**Boron-doped crystals: distance to the site's neighbours and density of states near the Fermi level**

For 16 boron-doped crystals I ran PBEsol calculations in VASP 6.6.1. The table gives the resulting distance to the site's neighbours and density of states near the Fermi level.

| crystal | crystal structure | defect | mean distance to neighbours (Å) | DOS within 0.4 eV of the Fermi level (states/eV per atom) |
|---|---|---|---|---|
| Ti4CN | I-4m2 | B-doped, cell of 30 atoms | 2.15 | 0.66 |
| WN | wurtzite | B-doped, cell of 36 atoms | 2.37 | 0.56 |
| TiAl2Mo3C2 | P3m1 | B-doped, cell of 32 atoms | 2.13 | 0.46 |
| TaNb5C6 | R32 | B-doped, cell of 24 atoms | 2.20 | 0.42 |
| Ta2GaC | P6_3/mmc | B-doped, cell of 32 atoms | 2.19 | 0.34 |
| Al2Cu | Immm | B-doped, cell of 27 atoms | 2.74 | 0.32 |
| Zr3HfN4 | Pm-3m | B-doped, cell of 32 atoms | 2.29 | 0.31 |
| TiW3C2N2 | P3m1 | B-doped, cell of 32 atoms | 2.19 | 0.29 |
| Ti2CN | P4/mmm | B-doped, cell of 32 atoms | 2.16 | 0.29 |
| ZrHf3N4 | P4/mmm | B-doped, cell of 32 atoms | 2.27 | 0.28 |
| Hf2TiCN2 | P3m1 | B-doped, cell of 24 atoms | 2.23 | 0.28 |
| ZrHfCN | R3m | B-doped, cell of 28 atoms | 2.32 | 0.24 |
| Hf2CN | R-3m | B-doped, cell of 28 atoms | 2.29 | 0.22 |
| WC | WC type | B-doped, −1.5% biaxial strain in the (0001) plane, cell of 36 atoms | 2.20 | 0.20 |
| TiC | rock salt | B-doped, cell of 32 atoms | 2.19 | 0.17 |
| Ge2PbC3 | P3m1 | B-doped, cell of 24 atoms | 1.78 | 0.11 |

The density of states near the Fermi level and the distance to the site's neighbours show no clear connection here. B-doped Ti4CN has the highest density of states near the Fermi level in the table, 0.66 states/eV per atom. B-doped Ge2PbC3 has the lowest, 0.11 states/eV per atom.